Calculated change in volume per atom and distance to the site's neighbours of chlorine-doped crystals

For 10 chlorine-doped crystals we tabulate the change in volume per atom and distance to the site's neighbours. These are computed results, obtained with PBEsol using the unnamed code.

```
crystal    crystal structure                                                             defect  change in volume (%)  mean distance to neighbours (Å)
RuO2                    Pa-3                                         Cl-doped, cell of 24 atoms                 4.092                           2.1507
NbVO5                     Cc                                         Cl-doped, cell of 28 atoms                 3.988                           2.3756
Mg2SiO4                P-3m1                                         Cl-doped, cell of 42 atoms                 3.485                           2.3446
SrTiO3                I4/mcm                                         Cl-doped, cell of 40 atoms                 3.201                           2.2994
Zr2CN                   R-3m                                         Cl-doped, cell of 32 atoms                 2.130                           2.5063
MgCu2SiS4             Pmn2_1                                         Cl-doped, cell of 32 atoms                 1.599                           2.4921
Ge2TeS                    Cm  Cl-doped, −2% biaxial strain in the (100) plane, cell of 36 atoms                 1.232                           2.8097
KMo3Se3               P6_3/m                                         Cl-doped, cell of 28 atoms                −0.215                           2.6048
KY2CuS4                 Cmcm                                         Cl-doped, cell of 32 atoms                −0.385                           2.8618
Ti3Se4                P6_3/m                                         Cl-doped, cell of 28 atoms                −0.533                           2.5308
```

For the distance to the site's neighbours, the extremes are Cl-doped KY2CuS4 (2.8618 Å) and Cl-doped RuO2 (2.1507 Å), the former being the largest and the latter the smallest. There is a tendency, rather than a strict rule, for a larger change in volume per atom to accompany a smaller distance to the site's neighbours.

Compare Cl-doped NbVO5 with Cl-doped SrTiO3. The change in volume per atom is 3.988 % for Cl-doped NbVO5 and 3.201 % for Cl-doped SrTiO3, so Cl-doped NbVO5 has the larger change in volume per atom, but its distance to the site's neighbours is larger: 2.3756 Å against 2.2994 Å. The tendency fails too for Cl-doped Ge2TeS relative to Cl-doped Ti3Se4. The change in volume per atom of Cl-doped Ge2TeS is larger (1.232 % and −0.533 % respectively), but its distance to the site's neighbours is larger (2.8097 Å and 2.5308 Å respectively).